The table below lists the change in volume per atom and distance to the site's neighbours of 19 point defects in crystals that contain oxygen, all calculated with r2SCAN in VASP 6.6.1.

```
crystal     crystal structure                      defect  change in volume (%)  mean distance to neighbours (Å)
Na2MgC2O6                 R-3  Pb-doped, cell of 44 atoms                   3.8                            2.615
LaCuSeO                P4/nmm                    12.5% Sr                   1.4                            2.483
Mn2CrO4                  C2/c  Cl-doped, cell of 28 atoms                   4.2                            2.445
Mg3In2SiO8                 Cm  Br-doped, cell of 28 atoms                  12.1                            2.425
BaSrZr2O6                Imm2                     16.7% F                   2.4                            2.261
BaReO3       cubic perovskite                      25% Bi                   9.2                            2.230
HfTiO4                   C2/m                      25% Bi                   5.3                            2.214
MgMoO4                   P2/c  Ag-doped, cell of 24 atoms                   3.4                            2.211
Sr2HfRuO6                I4/m                     16.7% F                   2.9                            2.188
Ag2O                CdI2 type  Pb-doped, cell of 27 atoms                   2.6                            2.159
KSnO3                    P4mm                    12.5% Pb                   1.2                            2.122
MgSiO3                   C2/c  Zn-doped, cell of 40 atoms                   0.4                            2.114
Ag2PdO2                  Immm                     7.14% N                  −0.3                            2.078
TiRuO4                P-42_1m                     6.25% N                   1.1                            2.061
PbTiO3                   P4mm                    16.7% Sc                   1.5                            2.060
KLaTi2O6               P4/mmm                     16.7% N                   1.9                            2.037
Ti3N2O3                    Cm                    8.33% Nb                   1.0                            2.034
ZnO                    P6_3mc                      25% Cu                  −1.0                            1.973
WPbO4                   P2_13  Te-doped, cell of 24 atoms                   0.5                            1.824
```

The change in volume per atom and the distance to the site's neighbours mostly move together in this table, with a larger change in volume per atom usually meaning a larger distance to the site's neighbours. The tendency does not hold for Ag-doped MgMoO4 and LaCuSeO with 12.5% Sr. Although Ag-doped MgMoO4 has a larger change in volume per atom (3.4 % against 1.4 %), its distance to the site's neighbours (2.211 Å) is smaller than that of LaCuSeO with 12.5% Sr (2.483 Å). The change in volume per atom is largest for Br-doped Mg3In2SiO8 (12.1 %) and smallest for ZnO with 25% Cu (−1.0 %).